Calculated lattice parameter a, elastic constant C12 and elastic constant C11 of crystals with the rock-salt structure

We ran optB86b-vdW calculations in VASP on 11 crystals with the rock-salt structure and collected their lattice parameter a, elastic constant C12 and elastic constant C11 in the table below.

| crystal | a (Å) | C12 (GPa) | C11 (GPa) |
|---|---|---|---|
| YBi | 6.280 | 15.0 | 143 |
| YSb | 6.161 | 16.0 | 159 |
| YAs | 5.791 | 22.9 | 197 |
| YP | 5.640 | 26.4 | 217 |
| ZrGe | 5.462 | 33.7 | 277 |
| HfGe | 5.417 | 36.0 | 290 |
| YN | 4.879 | 80.4 | 343 |
| HfN | 4.516 | 247.2 | 498 |
| TaC | 4.467 | 128.2 | 748 |
| CoO | 4.183 | 137.5 | 214 |
| VC | 4.142 | 135.8 | 677 |

Crystals with a higher elastic constant C12 tend to have a smaller lattice parameter a, though this is a tendency and not a strict rule. Take HfN (elastic constant C12 247.2 GPa, lattice parameter a 4.516 Å) and VC (elastic constant C12 135.8 GPa, lattice parameter a 4.142 Å). The first has the higher elastic constant C12, but its lattice parameter a is larger, which goes against the trend.